Using PySCF at the LDA level, the band gaps were computed for 6 crystals that contain yttrium, and the table below reports them. Before these calculations, the crystal structures had been relaxed with a different method, PBE+D3(BJ). While the other values are calculated, the mean atomic mass is simply obtained from the chemical formula.

```
crystal	structure	band gap (eV)	mean atomic mass (u)
YScO3	P3m1	3.5	36
YMoSe3	P3m1	0.0	84
YGaSe3	P3m1	0.2	79
YCuTe2	P-4m2	0.0	102
YNbTe2Se2	P-6m2	0.0	99
YTeCl	P6_3mc	1.3	84
```

For the 3 entries that contain selenium, the band gap averages 0.1 eV, compared with 1.6 eV for all other entries. As a broad tendency, the crystals with a larger band gap are the ones with a lower mean atomic mass, though not in every case. One exception is YTeCl compared with YGaSe3. Although the band gap of YTeCl is larger, at 1.3 eV against 0.2 eV, its mean atomic mass of 84 u is higher than the 79 u of YGaSe3.